# Mean nearest-neighbour distance, Fermi velocity and density of states near the Fermi level for a set of crystals of space group P4/mmm

This table contains the mean nearest-neighbour distance, Fermi velocity and density of states near the Fermi level of 10 crystals of space group P4/mmm. All values were obtained from calculations with PBE in CP2K.

| crystal | mean nearest-neighbour distance (Å) | mean Fermi velocity (×10⁵ m/s) | DOS within 0.2 eV of the Fermi level (states/eV per atom) |
|---|---|---|---|
| Sc2PBr | 2.9067 | 2.62 | 1.2 |
| TiGa | 2.8169 | 4.22 | 0.7 |
| TiTa | 2.7955 | 3.46 | 1.6 |
| NiSi | 2.4803 | 5.13 | 0.4 |
| CdHgO2 | 2.4283 | 3.49 | 0.2 |
| NaCaO2 | 2.4013 | 0.97 | 1.6 |
| NbWSiC | 2.3840 | 5.51 | 0.6 |
| TiNbPC | 2.3534 | 5.84 | 0.5 |
| ZrNbC2 | 2.2968 | 6.67 | 0.3 |
| TiMoN2 | 2.1426 | 5.25 | 0.6 |

The largest mean nearest-neighbour distance in the table belongs to Sc2PBr, at 2.9067 Å, while the smallest is that of TiMoN2, at 2.1426 Å. On the whole, the Fermi velocity is lower where the mean nearest-neighbour distance is larger.

TiGa departs from this tendency: its mean nearest-neighbour distance is larger than that of NaCaO2 (2.8169 Å against 2.4013 Å), yet its Fermi velocity is higher (4.22 ×10⁵ m/s against 0.97 ×10⁵ m/s). With values of 2.4283 Å and 2.4013 Å, CdHgO2 and NaCaO2 are nearly alike in mean nearest-neighbour distance, whereas their Fermi velocity of 3.49 ×10⁵ m/s and 0.97 ×10⁵ m/s sets them clearly apart.